### Calculated densities of crystals of space group P4/mmm that contain molybdenum

We calculate the densities of 15 crystals of space group P4/mmm that contain molybdenum with PBE in the unnamed code, and the following table reports the results. The column of mean atomic masses follows from the formulas and owes nothing to the calculations.

\begin{tabular}{lrr}
\hline
crystal & mean atomic mass (u) & density (g/cm³) \\
\hline
TiMo3Si8 & 46.70 & 5.7 \\
WMo5 & 110.60 & 11.6 \\
W3MoGe8 & 102.38 & 11.0 \\
TiMoGe4 & 72.39 & 7.6 \\
TlMoS2 & 91.11 & 6.4 \\
CdMo & 104.18 & 9.8 \\
HfMoC2 & 74.62 & 10.9 \\
NbMo3Te2 & 105.99 & 7.3 \\
Tl3MoSb2 & 158.77 & 10.0 \\
WMo3Ge8 & 87.73 & 9.5 \\
TlMo & 150.16 & 12.8 \\
MoS3 & 48.03 & 3.3 \\
MgMoH4 & 20.71 & 4.5 \\
HgMo & 148.27 & 13.7 \\
SrMg6Mo & 41.17 & 2.9 \\
\hline
\end{tabular}

Among these crystals, HgMo has the highest density, 13.7 g/cm³, and SrMg6Mo the lowest, 2.9 g/cm³. As a rule, though not without exception, the crystals with the higher density also show the higher mean atomic mass. Compare HfMoC2 with NbMo3Te2. The density of HfMoC2 is higher (10.9 g/cm³ against 7.3 g/cm³), while its mean atomic mass is lower (74.62 u against 105.99 u). What makes NbMo3Te2 less dense than HfMoC2, in spite of its heavier atoms, is the volume per atom. It amounts to 24.18 Å³ for NbMo3Te2 and to 11.37 Å³ for HfMoC2. A comparison of WMo5 with Tl3MoSb2 gives one more exception. The density is higher for WMo5 (11.6 g/cm³) than for Tl3MoSb2 (10.0 g/cm³), but the mean atomic mass is lower for WMo5 (110.60 u) than for Tl3MoSb2 (158.77 u). The heavier atoms of Tl3MoSb2 would by themselves make it denser than WMo5. The room they take up reverses this: the volume per atom is 26.31 Å³ for Tl3MoSb2 and 15.85 Å³ for WMo5.